Computed density, band gap and formation energy of selected crystals of space group Imm2 that contain oxygen

The following entries cover 8 crystals of space group Imm2 that contain oxygen. Their density, band gap and formation energy are calculated values, obtained with WC in SIESTA 5.4.2. Band gaps calculated with WC are usually smaller than measured ones.

| crystal | density (g/cm³) | band gap (eV) | formation energy (eV/atom) |
|---|---|---|---|
| Ti2NbSnO8 | 5.30 | 0.00 | -2.676 |
| NaTi2O4 | 3.62 | 0.00 | -2.921 |
| HfTi2SnO8 | 6.30 | 1.64 | -2.898 |
| LaYAl2O6 | 5.94 | 4.06 | -3.491 |
| LaLuAl2O6 | 7.35 | 4.31 | -3.448 |
| LaScAl2O6 | 5.39 | 3.67 | -3.408 |
| SiGe2SnO8 | 5.85 | 1.18 | -1.831 |
| ZrTi2SnO8 | 5.20 | 1.64 | -2.866 |

Crystals that contain lanthanum, 3 in number, show a mean band gap of 4.01 eV, compared with 0.89 eV for the rest. As a rule, though not without exceptions, the crystals whose band gap is larger have the lower formation energy. The tendency does not hold for ZrTi2SnO8 and NaTi2O4. With a band gap of 1.64 eV, ZrTi2SnO8 exceeds NaTi2O4 (0.00 eV), while its formation energy of -2.866 eV/atom is higher than the -2.921 eV/atom of NaTi2O4.